The table lists the mean nearest-neighbour distance and minimum optical phonon frequency of 16 crystals that contain zirconium, calculated with PET-OMat-S in UPET.

```
crystal              mean nearest-neighbour distance (Å)  min. optical phonon at Γ (cm⁻¹)
ZrHf2TiO8 (P-42m)                                  2.004                            92.03
ZrTiN (Pmn2_1)                                     2.159                            91.32
ZrHfMo4N6 (R3)                                     2.203                           130.01
Zr3VN4 (Cmmm)                                      2.237                           −54.03
ZrNbCN (P4/mmm)                                    2.266                           193.49
ZrAl2W3C2 (P3m1)                                   2.314                            58.36
ZrCo6Pt4Si2 (P-6m2)                                2.522                           −84.84
Li5ZrP3 (C2/c)                                     2.536                           114.25
ZrHfCu2Si4 (P4mm)                                  2.551                           113.32
BaZrIr6Si4 (P6/mmm)                                2.563                           −87.65
MgZr11Si8 (P4/m)                                   2.642                           107.59
ZrTiGe2 (Pmn2_1)                                   2.655                           100.88
ZrHf3Si4 (Pmmm)                                    2.711                           −47.91
SrZrAl8 (C2/m)                                     2.752                            44.21
Zr4V4ReW3 (C2/m)                                   2.775                            89.10
Zr3Hf (Cu3Au type)                                 3.193                            91.55
```

There is no obvious connection here between the mean nearest-neighbour distance and the minimum optical phonon frequency. Of the crystals in the table, Zr3Hf has the largest mean nearest-neighbour distance at 3.193 Å, and ZrHf2TiO8 has the smallest, at 2.004 Å. When a phonon frequency in the table is negative, it is in fact imaginary, and the structure cannot be stable in the form shown.